For 14 crystals that contain oxygen, the table gives the band gaps obtained from LDA calculations in GPAW 26.7.0. The crystal structures had been relaxed with HSE06 before these calculations. From the formula alone follows the mean atomic mass, which is therefore not a calculated quantity.

```
crystal    structure  mean atomic mass (u)  band gap (eV)
TiSiO4           I-4                 23.32          4.127
SrHfO3        I4/mcm                 62.82          3.961
ZrO2          Pca2_1                 41.07          3.800
LaLu3Y2O9         Cm                 65.71          3.684
Zr2TiSnO8       C222                 39.75          3.210
NbGaO4          P2/c                 37.77          3.087
BiVO4       I4_1/amd                 53.99          2.595
ZrTiO4         I-4m2                 33.85          2.240
GaBiO3            Cm                 65.34          2.208
AlBiO3            Cm                 56.79          2.101
SiPbO4           I-4                 49.88          1.958
TiO2          rutile                 26.62          1.861
MgVO3           Cmcm                 24.65          0.519
CdPbO3           R-3                 73.52          0.000
```

Between the mean atomic mass and the band gap, no clear relation can be seen in these results. At 4.127 eV, the band gap of TiSiO4 is the largest in the set. That of CdPbO3, 0.000 eV, is the smallest.